**Crystals that contain germanium: band gap and maximum zone-centre phonon frequency without LO shift**

For 16 crystals that contain germanium, we calculated band gap and maximum zone-centre phonon frequency without LO shift with PBEsol, using VASP 6.6.1. The results are given in the following table.

| crystal | band gap (eV) | max. phonon at Γ, no LO shift (cm⁻¹) |
|---|---|---|
| GeO2 (P1) | 3.6 | 962.15 |
| Li2GeN2 (I4/mmm) | 1.1 | 949.34 |
| Ge2SnN4 (R3m) | 1.0 | 840.24 |
| GeSnO4 (Pmmm) | 0.7 | 830.03 |
| Ge3SnO8 (Immm) | 1.2 | 819.04 |
| Zr3GeO8 (Cmmm) | 2.3 | 779.79 |
| Ti2GeSnO8 (Cmm2) | 1.6 | 779.79 |
| Ag2Ge2O3 (R-3m) | 0.6 | 642.11 |
| Si4GeC (Imm2) | 0.0 | 577.33 |
| Si3Ge (P-6m2) | 0.2 | 491.95 |
| SiGe (P6_3/mmc) | 0.3 | 471.18 |
| SiGe7 (Pmm2) | 0.2 | 386.33 |
| BaAlGe (I4_1md) | 0.0 | 295.33 |
| Nb2Ge (CdI2 type) | 0.0 | 279.77 |
| Ge2TeS (Pm) | 0.0 | 242.57 |
| Cs2GeSnI6 (P4/m) | 0.2 | 124.54 |

The band gap and the maximum zone-centre phonon frequency without LO shift tend to rise together: a larger band gap usually comes with a higher maximum zone-centre phonon frequency without LO shift. Against this trend, Zr3GeO8 has a larger band gap than Ge2SnN4 (2.3 eV versus 1.0 eV), and still the maximum zone-centre phonon frequency without LO shift of Zr3GeO8 is lower: 779.79 cm⁻¹ against 840.24 cm⁻¹. The 6 crystals that contain oxygen have a mean maximum zone-centre phonon frequency without LO shift of 802.15 cm⁻¹, the others one of 465.86 cm⁻¹.